A table of computed volume per atom and formation energy for crystals of two elements

Computed values of the volume per atom and formation energy are given for 14 crystals of two elements. We used MACE-MPA-0+D3(BJ) within MACE. Unlike the other columns, the mean atomic mass comes from the formula.

\begin{tabular}{lrrrr}
\hline
crystal & structure & volume per atom (Å³) & formation energy (eV/atom) & mean atomic mass (u) \\
\hline
Sc2O3 & Ia-3 & 11.95 & -3.7898 & 28 \\
Nb2O5 & C2/c & 12.46 & -2.7095 & 38 \\
Lu2S3 & R-3c & 22.95 & -2.2058 & 89 \\
In2O3 & Ia-3 & 13.42 & -1.8197 & 56 \\
In2O3 & R-3c & 13.00 & -1.8039 & 56 \\
Sb2O3 & Pccn & 16.86 & -1.5360 & 58 \\
SnO2 & P6\_222 & 22.52 & -1.4414 & 50 \\
As2O3 & P2\_1/c & 16.54 & -1.3578 & 40 \\
Mg3N2 & R-3c & 11.67 & -0.8773 & 20 \\
GaSe & P-6m2 & 24.58 & -0.6037 & 74 \\
BiI & C2/m & 39.70 & -0.5423 & 168 \\
SrSi2 & P4\_132 & 22.44 & -0.4200 & 48 \\
Mg3Bi2 & P-3m1 & 27.51 & -0.1924 & 98 \\
CdSb & Pbca & 28.78 & 0.0033 & 117 \\
\hline
\end{tabular}

We observe a positive trend between the mean atomic mass and the volume per atom. Exceptions may occur. An exception appears for In2O3 (Ia-3) and SrSi2. Their mean atomic masses are 56 u and 48 u, so the mean atomic mass of In2O3 (Ia-3) is higher. Their volumes per atom are 13.42 Å³ and 22.44 Å³, so the volume per atom of In2O3 (Ia-3) is smaller. The comparison of In2O3 (R-3c) with As2O3 gives another counterexample. For In2O3 (R-3c), the mean atomic mass is 56 u, and for As2O3, it is 40 u. Despite the higher mean atomic mass, In2O3 (R-3c) has a volume per atom of 13.00 Å³, which is smaller than the 16.54 Å³ of As2O3. The volume per atom spans from 11.67 Å³ for Mg3N2 to 39.70 Å³ for BiI.